Calculations with PBEsol, carried out in VASP, yielded the estimated Vickers hardness, effective hole mass, lattice thermal conductivity at 300 K and formation energy of the 8 crystals that contain nitrogen shown in the table.

```json
[
  {"crystal": "Al6P5N", "structure": "P31m", "estimated Vickers hardness (GPa)": 7.45, "hole mass (mₑ)": 0.4, "lattice thermal conductivity at 300 K (W/(m K))": 42.6, "formation energy (eV/atom)": -0.66},
  {"crystal": "AlGaPN", "structure": "Pmc2_1", "estimated Vickers hardness (GPa)": 10.09, "hole mass (mₑ)": 0.4, "lattice thermal conductivity at 300 K (W/(m K))": 32.8, "formation energy (eV/atom)": -0.61},
  {"crystal": "GaInN2", "structure": "I-42d", "estimated Vickers hardness (GPa)": 11.39, "hole mass (mₑ)": 0.2, "lattice thermal conductivity at 300 K (W/(m K))": 58.5, "formation energy (eV/atom)": -0.30},
  {"crystal": "InAlN2", "structure": "Pmc2_1", "estimated Vickers hardness (GPa)": 12.04, "hole mass (mₑ)": 0.5, "lattice thermal conductivity at 300 K (W/(m K))": 68.9, "formation energy (eV/atom)": -0.74},
  {"crystal": "InB3N4", "structure": "P-43m", "estimated Vickers hardness (GPa)": 22.80, "hole mass (mₑ)": 1.0, "lattice thermal conductivity at 300 K (W/(m K))": 16.4, "formation energy (eV/atom)": -0.35},
  {"crystal": "B2PN", "structure": "Pmc2_1", "estimated Vickers hardness (GPa)": 32.82, "hole mass (mₑ)": 0.3, "lattice thermal conductivity at 300 K (W/(m K))": 148.9, "formation energy (eV/atom)": -0.46},
  {"crystal": "AlB3N4", "structure": "P-43m", "estimated Vickers hardness (GPa)": 36.58, "hole mass (mₑ)": 0.7, "lattice thermal conductivity at 300 K (W/(m K))": 141.4, "formation energy (eV/atom)": -1.12},
  {"crystal": "B4PN3", "structure": "P-43m", "estimated Vickers hardness (GPa)": 40.38, "hole mass (mₑ)": 0.4, "lattice thermal conductivity at 300 K (W/(m K))": 145.1, "formation energy (eV/atom)": -0.66}
]
```

The highest lattice thermal conductivity at 300 K in the table is found for B2PN (148.9 W/(m K)), the lowest for InB3N4 (16.4 W/(m K)). Crystals with a higher estimated Vickers hardness tend to have a higher lattice thermal conductivity at 300 K as well. An exception is formed by InB3N4 and Al6P5N: InB3N4 has the higher estimated Vickers hardness (22.80 GPa against 7.45 GPa), yet its lattice thermal conductivity at 300 K is lower (16.4 W/(m K) against 42.6 W/(m K)). For the 4 crystals that contain boron, the mean lattice thermal conductivity at 300 K amounts to 113.0 W/(m K). For all others it is 50.7 W/(m K).